Here are formation energy, elastic constant C44 and minimum optical phonon frequency for 6 crystals that contain hydrogen. The calculations used PBEsol and were carried out in VASP 6.6.1.

| crystal | formation energy (eV/atom) | C44 (GPa) | min. optical phonon at Γ (cm⁻¹) |
|---|---|---|---|
| MgInHC (P4/mmm) | 0.52 | 42.98 | 42.44 |
| K2ZnH4 (I4/mmm) | -0.16 | 14.20 | 82.47 |
| SrCdSnH2 (P3m1) | -0.34 | 30.21 | 91.44 |
| SrAlGeH (P3m1) | -0.55 | 43.15 | 119.27 |
| LaH2 (fluorite) | -0.68 | 47.84 | 839.98 |
| K4HI3 (P4/mmm) | -1.21 | 3.84 | -118.11 |

A higher minimum optical phonon frequency tends to go with a higher elastic constant C44. Compare K2ZnH4 with MgInHC. The minimum optical phonon frequency of K2ZnH4, 82.47 cm⁻¹, is higher than the 42.44 cm⁻¹ of MgInHC. The elastic constant C44 of K2ZnH4, 14.20 GPa, is lower than the 42.98 GPa of MgInHC. This goes against the tendency. The elastic constant C44 ranges from 3.84 GPa for K4HI3 to 47.84 GPa for LaH2. A negative value in the phonon table stands for an imaginary frequency. An imaginary frequency means the structure is not stable in this form.